Computed density and lattice parameter a for crystals of space group Fm-3m that contain oxygen

Calculations with PET-MAD-S 1.6 in UPET gave the density and lattice parameter a of 14 crystals of space group Fm-3m that contain oxygen, which are collected in the table below. The mean atomic mass did not come from the calculations. It was obtained directly from the formula of each crystal.

```
crystal	density (g/cm³)	a (Å)	mean atomic mass (u)
Ba2VGaO6	6.64	7.893	49.1
Sr2TiSnO6	5.74	7.973	43.8
NaLaSn2O6	6.29	8.056	49.5
SrCaSn2O6	5.80	8.081	46.1
Ba2ZnWO6	7.68	8.125	62.0
Ca3WO6	4.89	8.163	40.0
KHf2BiO6	8.43	8.204	70.1
KZr2BiO6	6.19	8.267	52.7
CaMoPb2O6	7.57	8.276	64.6
Ba2CaWO6	6.66	8.400	59.5
Ba2YNbO6	6.07	8.457	55.2
Sr3WO6	5.89	8.491	54.3
Ba2ZrPbO6	7.25	8.496	66.9
Ba3WO6	6.63	8.850	69.2
```

- The mean atomic mass and the lattice parameter a generally rose together: a higher mean atomic mass mostly went with a larger lattice parameter a.
- Compared with Sr3WO6, KHf2BiO6 had a higher mean atomic mass, 70.1 u against 54.3 u, and yet a smaller lattice parameter a, 8.204 Å against 8.491 Å, contrary to the tendency.
- Along the series Ca3WO6 8.163 Å, Sr3WO6 8.491 Å, Ba3WO6 8.850 Å, where one element was exchanged for its heavier neighbour in the group, the lattice parameter a rose throughout.
- Of the crystals in the table, Ba3WO6 had the largest lattice parameter a, at 8.850 Å, and Ba2VGaO6 the smallest, at 7.893 Å.

It should be kept in mind that calculations of this kind did not establish that each crystal could be prepared, and some existed only in theory.